The table below lists the volume per atom and net spin moment per atom of 14 crystals that contain iron, all calculated with PBE in VASP.

| crystal | structure | volume per atom (Å³) | net moment per atom (μB) |
|---|---|---|---|
| CrFeO3 | R-3 | 10.02 | 0.400 |
| LiFeC2O6 | R32 | 10.06 | 0.500 |
| MnFe5O8 | F-43m | 10.67 | 0.643 |
| Sc2CrFeO6 | R3 | 10.93 | 0.200 |
| NbFe3 | Fm-3m | 12.80 | 1.281 |
| YV8Fe4 | Fmmm | 13.80 | 0.000 |
| LuFe4Ge2 | Pnnm | 14.47 | 1.148 |
| Hf9Fe8Ni3 | I4/m | 15.06 | 0.118 |
| Ca4Fe3C5 | C2/m | 16.04 | 0.363 |
| Y3Al7Fe4 | Immm | 17.08 | 0.000 |
| LuAlFe | Amm2 | 17.24 | 0.510 |
| MgFe4As10 | R3m | 20.42 | 0.444 |
| CrFe4Sb10 | P2/m | 20.99 | 0.383 |
| La4Fe3Sb8 | P-4m2 | 26.66 | 0.211 |

Knowing the net spin moment per atom of a crystal in this table tells us little about its volume per atom.